# Density and density of states near the Fermi level of crystals that contain tellurium

The table below lists the density and density of states near the Fermi level of 11 crystals that contain tellurium. All values were calculated with LDA in SIESTA 5.4.2. Measured volumes are usually slightly larger than those from LDA. Densities from LDA are therefore slightly too high.

```
crystal       structure  density (g/cm³)  DOS within 0.2 eV of the Fermi level (states/eV per atom)
InTe        zinc blende             4.94                                                       0.80
Hg2TeSe            R-3m            10.38                                                       0.52
NiPdTe2Se2         P2/m             7.79                                                       0.50
GaIn2Te4           P3m1             5.92                                                       0.45
PtSnTe4            P2/m             8.48                                                       0.40
WSnTe3Se           P3m1             8.10                                                       0.37
Al2Te3            P-3m1             5.54                                                       0.33
Cd2TeSe            R-3m             7.45                                                       0.31
ZrTiTe2Se2           Pm             6.24                                                       0.31
CrGeTe2            Pnnm             6.53                                                       0.27
GaTlTeSe            R3m             6.82                                                       0.10
```

The density ranges from 4.94 g/cm³ for InTe to 10.38 g/cm³ for Hg2TeSe. Knowing the density of a crystal in this table says little about its density of states near the Fermi level. Among the 6 entries that contain selenium, the mean density is 7.80 g/cm³. Among the other entries, it is 6.28 g/cm³.